Here we compare 8 elemental crystals. For each one the table gives the density and volume per atom. The values come from PBEsol calculations in VASP.

| crystal | density (g/cm³) | volume per atom (Å³) |
|---|---|---|
| Sn (Fmmm) | 7.34 | 26.9 |
| Cl (Cmce) | 2.18 | 27.0 |
| Ge (Pm-3n) | 6.37 | 18.9 |
| Sr (P3_121) | 2.80 | 51.9 |
| Pd (Pm-3n) | 11.81 | 15.0 |
| W (Pm-3m) | 17.17 | 17.8 |
| Bi (Cmce) | 10.43 | 33.3 |
| B (P-1) | 2.70 | 6.6 |

- B shows the smallest volume per atom, 6.6 Å³. Sr shows the largest, 51.9 Å³.
- The volume per atom neither rises nor falls in any clear way with the density here.
- Density is the mean atomic mass divided by the volume per atom. With mass in u and volume in Å³, we multiply by 1.6605 to get g/cm³.